# Crystals that contain sulfur: density and mean nearest-neighbour distance

For 9 crystals that contain sulfur, the table gives the density and mean nearest-neighbour distance as calculated with r2SCAN+D3(BJ) in VASP.

| crystal | density (g/cm³) | mean nearest-neighbour distance (Å) |
|---|---|---|
| TaReTe2S2 (P3m1) | 8.61 | 2.5347 |
| Ta2WSe4S2 (P3m1) | 8.03 | 2.5308 |
| TiSeS (R3m) | 4.24 | 2.4765 |
| BaS2 (I4/mmm) | 3.99 | 2.4736 |
| WSeS (Pm) | 8.47 | 2.4458 |
| W2MoSe2S4 (Cm) | 7.36 | 2.4262 |
| Ga2In2SeS3 (Cm) | 4.57 | 2.3866 |
| SiSeS (P3m1) | 3.90 | 2.3670 |
| AsS (wurtzite) | 3.65 | 2.2202 |

Looking at the density column, the highest value belongs to TaReTe2S2 (8.61 g/cm³) and the lowest to AsS (3.65 g/cm³). On the whole, the density is higher where the mean nearest-neighbour distance is larger. Compare TiSeS with WSeS. The mean nearest-neighbour distance of TiSeS is larger (2.4765 Å against 2.4458 Å), while its density is lower (4.24 g/cm³ against 8.47 g/cm³). The 3 crystals that contain tungsten have a mean density of 7.95 g/cm³. For the others, the mean is 4.83 g/cm³.